The table lists 6 crystals of space group P2_12_12_1 with their lattice parameter a, density and lattice parameter b. All values were calculated with PET-OMat-S+D3(BJ) in UPET 0.3.1.

```
crystal   a (Å)  density (g/cm³)   b (Å)
LuAgSe2  4.0900            7.977  6.6642
LaAgSe2  4.5104            6.314  6.6799
YAgSe2   4.1802            6.184  6.6722
ScAgSe2  3.9344            6.035  6.6106
KSi2BO6  4.7194            2.719  9.9893
PHF2     4.2222            2.256  6.2835
```

The lattice parameter a and the lattice parameter b tend to rise together. A larger lattice parameter a usually comes with a larger lattice parameter b. Among the departures from this tendency is PHF2. Its lattice parameter a of 4.2222 Å exceeds the 4.0900 Å of LuAgSe2, whereas its lattice parameter b (6.2835 Å) is smaller than the 6.6642 Å found for LuAgSe2. In the series ScAgSe2 3.9344 Å, YAgSe2 4.1802 Å, LaAgSe2 4.5104 Å, one element moves down its group. The lattice parameter a rises at each step.